# Table of density and mean nearest-neighbour distance for crystals of four elements

This table summarises the density and mean nearest-neighbour distance of 20 crystals of four elements. Each value comes from a PBE calculation run in SIESTA 5.4.2. Slightly larger volumes than measured are usual for PBE, and the densities are correspondingly a little too low.

| crystal | density (g/cm³) | mean nearest-neighbour distance (Å) |
|---|---|---|
| Ba2CaWO6 (I4/m) | 6.5 | 2.16 |
| K2GaAuI6 (P4/mmm) | 4.6 | 3.11 |
| CaNb2PbO6 (P4/mmm) | 6.6 | 2.18 |
| Li2Ta3MnO8 (R3m) | 7.5 | 2.03 |
| Sn2NClF4 (Pmmm) | 3.5 | 2.16 |
| RbLiTa2O6 (Fm-3m) | 7.1 | 2.17 |
| SrSc2SnO6 (R32) | 4.9 | 2.06 |
| LiNiPO4 (R-3) | 3.4 | 1.67 |
| Ca2ZrSnO6 (Fm-3m) | 4.6 | 2.23 |
| RbLaSeO (Pmm2) | 4.1 | 2.62 |
| GaCd4CuO6 (P2/m) | 7.6 | 2.22 |
| AlGa4As4P (R3m) | 4.5 | 2.47 |
| Al3In2As3P2 (R3m) | 4.0 | 2.49 |
| AlGa4As4N (R3m) | 4.8 | 2.34 |
| Mg2AgBiO4 (Pmc2_1) | 6.4 | 2.10 |
| Hg5TeSe3S (Imm2) | 7.7 | 2.67 |
| BaSr2Ca3Hg4 (Pm) | 6.3 | 3.23 |
| AlGaAsN (P3m1) | 4.4 | 2.09 |
| BaCdFeH6 (F-43m) | 5.1 | 1.83 |
| Al4AsP2N (R3m) | 2.8 | 2.23 |

In this table, the mean nearest-neighbour distance and the density show no clear relationship. The 4 crystals that contain phosphorus have a mean density of 3.7 g/cm³, compared with 5.7 g/cm³ for the rest. Hg5TeSe3S tops the table for density with 7.7 g/cm³, while Al4AsP2N comes last with 2.8 g/cm³.